**Computed work function and density of states near the Fermi level of films with (101) faces**

We calculated the work function and density of states near the Fermi level of 6 films with (101) faces. The method was SOGGA, and the program was VASP 6.6.1. The results fill the table below. The atom positions and cell shapes come from an earlier relaxation with r2SCAN.

| crystal | crystal structure | film | work function (eV) | DOS within 0.2 eV of the Fermi level (states/eV per atom) |
|---|---|---|---|---|
| Sc2Sb(101) | P4/nmm | 11.0 Å | 2.70 | 1.449 |
| Ta2Mo5(101) | I4/mmm | 9.4 Å | 3.74 | 1.037 |
| Ta3WMo2(101) | P4/mmm | 12.1 Å | 3.87 | 0.904 |
| TiAu4(101) | I4/m | 6.7 Å | 5.01 | 0.694 |
| Ti2MoGe2(101) | P4/mbm | 12.3 Å | 3.98 | 0.653 |
| Al3CuRu2(101) | P4/mmm | 11.4 Å | 3.93 | 0.456 |

At the top for work function stands TiAu4(101), with 5.01 eV. At the bottom stands Sc2Sb(101), with 2.70 eV. There is a clear trend. A larger work function tends to come with a lower density of states near the Fermi level. A few crystals may break it.

The tendency does not hold for TiAu4(101) and Al3CuRu2(101). With 5.01 eV against 3.93 eV, TiAu4(101) has the larger work function, but with 0.694 states/eV per atom against 0.456 states/eV per atom, its density of states near the Fermi level is higher. By work function, Ta3WMo2(101) and Al3CuRu2(101) are almost twins, at 3.87 eV and 3.93 eV. By density of states near the Fermi level they are not. It is 0.904 states/eV per atom for Ta3WMo2(101) and 0.456 states/eV per atom for Al3CuRu2(101).